# Calculated values: band gaps of crystals that contain oxygen

The table below lists band gaps for 8 crystals that contain oxygen, calculated with B3LYP in the unnamed code. Geometries come from an earlier relaxation with PBEsol. Unlike the other columns, mean atomic mass follows from the formula and was not calculated.

```
crystal	structure	mean atomic mass (u)	band gap (eV)
WO3	P6/mmm	57.96	2.12
Cs2CuAuO2	C2/m	93.06	2.63
La2MnCdO6	R-3	54.12	3.96
CaTiO3	I4/mcm	27.19	4.19
CaLa2MnO6	R-3	46.88	4.61
Hf2SiGeO8	Cmm2	48.81	4.87
LaScO3	Pnma	46.37	6.17
ZrHfSiGeO8	I-4	41.54	6.44
```

The band gap of ZrHfSiGeO8 is the largest in the set (6.44 eV), and that of WO3 is the smallest (2.12 eV). Sorting by mean atomic mass roughly reverses the order by band gap, with a higher mean atomic mass usually meaning a smaller band gap. Compare Hf2SiGeO8 with CaTiO3: mean atomic mass 48.81 u against 27.19 u, so Hf2SiGeO8 has the higher mean atomic mass. Its band gap, 4.87 eV, is still larger than the 4.19 eV of CaTiO3.